## Computed band gap, ionisation energy and mean nearest-neighbour distance for films that contain indium

Using VASP 6.6.1 and PBEsol, we obtained the band gap, ionisation energy and mean nearest-neighbour distance of 9 films that contain indium, listed in the table that follows.

```
crystal	crystal structure	film	band gap (eV)	ionisation energy (eV)	mean nearest-neighbour distance (Å)
Sc4AlInN6(010)	C2/m	9.4 Å	0.93	3.568	2.0673
InAgO2(11-20)	R-3m	9.9 Å	0.44	5.118	2.0675
Ta3In3Se4O8(001)	–	8 Å, Se at the surface	0.34	5.860	2.0780
GaInAsN(11-20)	R3m	3.6 Å	1.30	5.250	2.0868
In2O3(100)	Pbcn	16.0 Å	0.92	5.925	2.1215
Sc4InN5(110)	I4/mmm	4.5 Å	1.08	3.747	2.1381
Al2GaInS6(010)	Cm	7.4 Å	0.72	5.416	2.2527
KInS2(11-20)	R-3m	3.9 Å	2.70	5.373	2.6584
In2SbAs(010)	Cm	6.7 Å	0.22	4.751	2.6807
```

At the top end of the band gap values sits KInS2(11-20) with 2.70 eV. At the bottom end is In2SbAs(010) with 0.22 eV. The band gap and the ionisation energy vary largely independently of each other across the table. Sc4AlInN6(010) (0.93 eV) and In2O3(100) (0.92 eV) match closely in band gap. Their ionisation energy, however, is 3.568 eV and 5.925 eV, respectively.